Density of states near the Fermi level and maximum atomic spin moment computed for a set of crystals that contain tin

We report the density of states near the Fermi level and maximum atomic spin moment of 11 crystals that contain tin. All values were computed with WC in SIESTA 5.4.2. All structures had been relaxed with PBEsol before these calculations.

| crystal | structure | DOS within 0.2 eV of the Fermi level (states/eV per atom) | max. spin moment of an atom (μB) |
|---|---|---|---|
| CdCu2SnO4 | P-3m1 | 0.56 | 0.00 |
| TaRuSn2O6 | Fm-3m | 0.41 | 0.35 |
| VSn2 | P6_222 | 0.64 | 0.73 |
| Ru6GeSn | R-3m | 1.07 | 0.75 |
| Sr2RuSnO6 | I4/m | 0.48 | 1.33 |
| Mn3Sn | P6_3/mmc | 0.92 | 1.73 |
| Fe3Sn | P6_3/mmc | 0.62 | 2.32 |
| MnSn2 | I4/mcm | 0.55 | 2.33 |
| FeRu2Sn | Heusler | 0.61 | 3.17 |
| MnCu2Sn | Cmcm | 0.48 | 3.44 |
| MnNi2Sn | Heusler | 0.63 | 3.64 |

The maximum atomic spin moment reaches its maximum of 3.64 μB for MnNi2Sn. Its minimum, 0.00 μB, belongs to CdCu2SnO4. No systematic dependence of the maximum atomic spin moment on the density of states near the Fermi level appears in these data.